We ran PBEsol calculations in SIESTA for 9 point defects in crystals that contain tungsten. The table shows the resulting change in volume per atom, distance to the site's neighbours and density of states near the Fermi level.

| crystal | crystal structure | defect | change in volume (%) | mean distance to neighbours (Å) | DOS within 0.4 eV of the Fermi level (states/eV per atom) |
|---|---|---|---|---|---|
| TlW6O18 | P6mm | Mn-doped, cell of 25 atoms | -1.8 | 1.8652 | 0.127 |
| TaWN2 | P3m1 | 25% Mo | 0.4 | 2.0716 | 0.565 |
| TaW2Mo2N5 | P-6m2 | 20% C | 0.3 | 2.1793 | 0.416 |
| WN | WC type | 12.5% B | 0.9 | 2.1978 | 0.439 |
| HfNbWC3 | P3m1 | 16.7% N | -0.3 | 2.2718 | 0.339 |
| W2Mo3N5 | P-6m2 | 20% P | 7.3 | 2.4491 | 0.565 |
| W4MoN5 | Amm2 | 20% S | 11.2 | 2.5932 | 0.509 |
| W5Mo | Cmmm | 20% Ta | 1.6 | 2.7728 | 0.450 |
| W | bcc | 12.5% La | 6.6 | 2.7971 | 0.597 |

Crystals with a higher density of states near the Fermi level tend to have a larger change in volume per atom as well. Compare TaWN2 with 25% Mo (density of states near the Fermi level 0.565 states/eV per atom, change in volume per atom 0.4 %) with W5Mo with 20% Ta (density of states near the Fermi level 0.450 states/eV per atom, change in volume per atom 1.6 %). TaWN2 with 25% Mo has the higher density of states near the Fermi level, yet the smaller change in volume per atom. Mn-doped TlW6O18 has the smallest change in volume per atom of all entries. W4MoN5 with 20% S has the largest change in volume per atom. 4 crystals in the table contain molybdenum. Their mean change in volume per atom is 5.1 %. For the others, the mean is 1.2 %.